The following table holds bulk modulus, longitudinal speed of sound and Poisson's ratio of 11 crystals that contain oxygen, as computed with PBE+U in VASP.

| crystal | structure | bulk modulus (GPa) | longitudinal speed of sound (km/s) | Poisson's ratio |
|---|---|---|---|---|
| Cu2O | Pn-3m | 96.90 | 4.212 | 0.46 |
| GeCO4 | F-43m | 149.59 | 8.037 | 0.45 |
| CsLiCrO4 | F-43m | 34.86 | 4.103 | 0.34 |
| Ce3ZrO8 | P4/mmm | 193.78 | 6.591 | 0.33 |
| WO3 | Cmcm | 148.22 | 5.914 | 0.31 |
| WMoO6 | Amm2 | 118.57 | 5.966 | 0.30 |
| ZrSnO3 | cubic perovskite | 157.36 | 6.580 | 0.30 |
| HfSnO3 | cubic perovskite | 167.42 | 5.858 | 0.29 |
| TiSnO3 | cubic perovskite | 171.54 | 7.094 | 0.28 |
| BaTiSO2 | P4/mmm | 111.11 | 6.398 | 0.25 |
| W2MoO9 | Cmmm | 170.36 | 7.586 | 0.24 |

The table shows the bulk modulus mostly following the longitudinal speed of sound: higher longitudinal speed of sound, higher bulk modulus. Not every pair follows the pattern. For GeCO4 and Ce3ZrO8, the longitudinal speeds of sound are 8.037 km/s and 6.591 km/s, so GeCO4 has the higher longitudinal speed of sound, yet the bulk moduli are 149.59 GPa and 193.78 GPa, and the bulk modulus of GeCO4 is the lower one. One more counterexample comes from BaTiSO2 and HfSnO3. For longitudinal speed of sound, we get 6.398 km/s for BaTiSO2 and 5.858 km/s for HfSnO3. For bulk modulus, we get 111.11 GPa for BaTiSO2 and 167.42 GPa for HfSnO3. So BaTiSO2 has the higher longitudinal speed of sound but the lower bulk modulus. Among these crystals, Ce3ZrO8 shows the highest bulk modulus (193.78 GPa), while CsLiCrO4 shows the lowest (34.86 GPa).